Distance to the site's neighbours and change in volume per atom calculated for point defects in crystals that contain sulfur

The following table reports calculated distance to the site's neighbours and change in volume per atom for 19 point defects in crystals that contain sulfur, obtained with r2SCAN+D3(BJ) in the unnamed code.

<table>
<tr><th>crystal</th><th>crystal structure</th><th>defect</th><th>mean distance to neighbours (Å)</th><th>change in volume (%)</th></tr>
<tr><td>W2Se3S</td><td>P3m1</td><td>N-doped, cell of 24 atoms</td><td>2.0041</td><td>−1.2</td></tr>
<tr><td>CuCSN</td><td>R3m</td><td>25% Cd</td><td>2.2480</td><td>10.6</td></tr>
<tr><td>HgS</td><td>zinc blende</td><td>Ga-doped, cell of 54 atoms</td><td>2.3202</td><td>−0.4</td></tr>
<tr><td>Ga8Se5S3</td><td>P3m1</td><td>As-doped, cell of 48 atoms</td><td>2.4010</td><td>0.0</td></tr>
<tr><td>NbMo3S8</td><td>Pmm2</td><td>12.5% P</td><td>2.4045</td><td>−1.0</td></tr>
<tr><td>BaLaAlS4</td><td>P2_1/m</td><td>Sn-doped, cell of 28 atoms</td><td>2.4774</td><td>2.5</td></tr>
<tr><td>ZnS</td><td>P6_3mc</td><td>Hg-doped, cell of 48 atoms</td><td>2.4970</td><td>1.2</td></tr>
<tr><td>MoS2</td><td>P6_3/mmc</td><td>Sb-doped, cell of 24 atoms</td><td>2.5155</td><td>3.9</td></tr>
<tr><td>SiS2</td><td>CdI2 type</td><td>In-doped, cell of 27 atoms</td><td>2.5220</td><td>3.5</td></tr>
<tr><td>CdS</td><td>wurtzite</td><td>Hg-doped, cell of 36 atoms</td><td>2.5549</td><td>0.1</td></tr>
<tr><td>SnS2</td><td>R-3m</td><td>Hf-doped, cell of 36 atoms</td><td>2.5633</td><td>0.0</td></tr>
<tr><td>Bi2S2O</td><td>P4/nmm</td><td>25% P</td><td>2.5871</td><td>1.0</td></tr>
<tr><td>NbS2</td><td>CdI2 type</td><td>Se-doped, cell of 27 atoms</td><td>2.5981</td><td>0.9</td></tr>
<tr><td>Hf2PtS6</td><td>P-3m1</td><td>As-doped, cell of 36 atoms</td><td>2.6379</td><td>−1.1</td></tr>
<tr><td>Cu2ZnSnS4</td><td>I-4</td><td>Bi-doped, cell of 32 atoms</td><td>2.6479</td><td>2.8</td></tr>
<tr><td>GeSeS</td><td>P-3m1</td><td>4.17% In</td><td>2.6696</td><td>0.7</td></tr>
<tr><td>WMoSe2S2</td><td>Cm</td><td>Te-doped, cell of 36 atoms</td><td>2.6936</td><td>2.6</td></tr>
<tr><td>Ta2Se3S</td><td>P3m1</td><td>I-doped, cell of 24 atoms</td><td>2.8591</td><td>2.4</td></tr>
<tr><td>Bi3Te2S</td><td>P-3m1</td><td>Sn-doped, cell of 36 atoms</td><td>3.1220</td><td>−0.6</td></tr>
</table>

Of all entries, the distance to the site's neighbours is largest for Sn-doped Bi3Te2S, at 3.1220 Å, and smallest for N-doped W2Se3S, at 2.0041 Å. Within this set, the change in volume per atom and the distance to the site's neighbours show no clear relation to each other.